Calculated band gap, mean nearest-neighbour distance, interlayer binding energy and layer spacing of sheets that contain selenium

The table lists the band gap, mean nearest-neighbour distance, interlayer binding energy and layer spacing of 15 sheets that contain selenium, calculated with PBE+D3(BJ) in VASP 6.6.1.

```
crystal                            form  band gap (eV)  mean nearest-neighbour distance (Å)  binding energy of the two layers (J/m²)  layer spacing (Å)
Bi2TeSe2           parallel, Se over Se           0.91                                 2.94                                   0.2160            10.8238
ZnSnSe2            parallel, Se over Se           0.56                                 2.56                                   0.2072             8.5335
Ga2SeS           turned 180°, Se over S           1.84                                 2.41                                   0.1962             8.4666
Al2TeSe   turned 180°, Se over a hollow           1.40                                 2.55                                   0.2749             8.3208
GaSe         parallel, Se over a hollow           1.49                                 2.46                                   0.2941             7.9563
MoTeSe             parallel, Se over Te           0.78                                 2.60                                   0.3610             7.2906
MoSe2           turned 180°, Se over Se           1.41                                 2.53                                   0.3578             6.9771
InAuSe2         turned 180°, Au over Se           0.00                                 2.58                                   0.3468             6.8445
WTeSe     turned 180°, Se over a hollow           0.89                                 2.61                                   0.5166             6.7729
GeSeS            turned 180°, S over Se           0.00                                 2.48                                   0.2243             6.5778
SnTeSe             parallel, Te over Sn           0.00                                 2.82                                   0.3673             6.3397
HfSe2              parallel, Se over Hf           0.37                                 2.67                                   0.3609             6.2713
TaSe2     turned 180°, Se over a hollow           0.00                                 2.60                                   0.5765             6.1986
NbSeS              parallel, Se over Nb           0.00                                 2.51                                   0.5363             6.1243
HfSeS                parallel, S over S           0.64                                 2.58                                   0.3913             5.9528
```

Among the listed crystals, the interlayer binding energy is highest for TaSe2 (0.5765 J/m²) and lowest for Ga2SeS (0.1962 J/m²). For most pairs of crystals in the table, the one with the higher interlayer binding energy has the smaller layer spacing. MoTeSe and GeSeS do not follow this trend. MoTeSe has the higher interlayer binding energy (0.3610 J/m² against 0.2243 J/m²), but its layer spacing is larger (7.2906 Å against 6.5778 Å). WTeSe and HfSe2 also depart from the trend. WTeSe has the higher interlayer binding energy (0.5166 J/m² against 0.3609 J/m²) but the larger layer spacing (6.7729 Å against 6.2713 Å).